For 10 films that contain iron, we calculated density of states near the Fermi level and net spin moment per atom with r2SCAN in the unnamed plane-wave code. The results are in the table. Before the calculations, the structures were relaxed with PBEsol.

| crystal | crystal structure | film | DOS within 0.2 eV of the Fermi level (states/eV per atom) | net moment per atom (μB) |
|---|---|---|---|---|
| MnFe2Co2(010) | Imm2 | 6.9 Å | 0.802 | 2.545 |
| Fe3Co(001) | – | 14 Å, Co at the surface | 0.779 | 2.444 |
| MnFe2(10-10) | P-3m1 | 6.8 Å | 0.828 | 2.437 |
| MnFe5(100) | P2/m | 9.6 Å | 0.735 | 2.397 |
| FeCo(110) | CsCl type | 7.9 Å | 0.434 | 2.334 |
| FeCo2(11-20) | P-6m2 | 4.9 Å | 0.877 | 2.229 |
| Fe3Sn(110) | Fm-3m | 6.3 Å | 0.573 | 2.000 |
| CaFe2As2(100) | I4/mmm | 7.9 Å | 0.545 | 0.909 |
| MnFeP2(010) | Pmn2_1 | 15.5 Å | 0.547 | 0.726 |
| Mg3Fe3Br2F10(100) | – | 10 Å, Br at the surface | 0.426 | 0.653 |

In density of states near the Fermi level, Mg3Fe3Br2F10(100) sits at the bottom with 0.426 states/eV per atom. FeCo2(11-20) sits at the top with 0.877 states/eV per atom. A higher density of states near the Fermi level tends to go with a larger net spin moment per atom.

Compare FeCo2(11-20) and Fe3Co(001). FeCo2(11-20) has a higher density of states near the Fermi level (0.877 states/eV per atom, against 0.779 states/eV per atom for Fe3Co(001)), but a smaller net spin moment per atom (2.229 μB, against 2.444 μB). With 0.434 states/eV per atom and 0.426 states/eV per atom, FeCo(110) and Mg3Fe3Br2F10(100) are nearly equal in density of states near the Fermi level. Their net spin moment per atom is not: 2.334 μB versus 0.653 μB.